# Calculated minimum direct gap, effective electron mass and effective hole mass for crystals of space group P-3m1

In this example, GPAW and GLLB-SC were used to calculate the minimum direct gap, effective electron mass and effective hole mass for 10 crystals of space group P-3m1, and the results are collected in the table below. One detail to keep in mind is that the crystal structures were relaxed with rev-vdW-DF2 before these calculations were made. Only the mean atomic mass is not calculated here. It is simply derived from the formula of each crystal.

| crystal | minimum direct gap (eV) | electron mass (mₑ) | hole mass (mₑ) | mean atomic mass (u) |
|---|---|---|---|---|
| GeBi2Sb2Se7 | 0.4 | 0.152 | 0.16 | 107.2 |
| CdBi4Te7 | 0.7 | 0.158 | 0.20 | 153.5 |
| GeBi2Sb2S7 | 1.0 | 0.269 | 0.44 | 79.9 |
| Sc2Ge2Se5 | 1.3 | 0.276 | 0.46 | 70.0 |
| Sc2Ge2S5 | 1.6 | 0.407 | 0.44 | 43.9 |
| PtSnS4 | 1.9 | 0.438 | 1.45 | 73.7 |
| WMoTe4 | 1.2 | 0.503 | 0.54 | 131.7 |
| MoTeSe | 1.4 | 0.595 | 1.25 | 100.8 |
| ZrPtS4 | 1.7 | 0.615 | 0.90 | 69.1 |
| CdGe2I6 | 3.1 | 0.679 | 1.25 | 113.2 |

- As a general pattern, the effective hole mass tends to be larger where the minimum direct gap is larger. Some crystals may not follow it.
- Exceptions do occur, such as Sc2Ge2S5 compared with WMoTe4. With 1.6 eV against 1.2 eV, Sc2Ge2S5 has the larger minimum direct gap, but its effective hole mass (0.44 mₑ) is smaller than that of WMoTe4 (0.54 mₑ).
- Here is another way to group the data. Taking only the 3 crystals that contain bismuth, the mean minimum direct gap is 0.7 eV. All the others give 1.7 eV.
- Among these crystals, CdGe2I6 has the largest minimum direct gap (3.1 eV). The smallest value, 0.4 eV, is found for GeBi2Sb2Se7.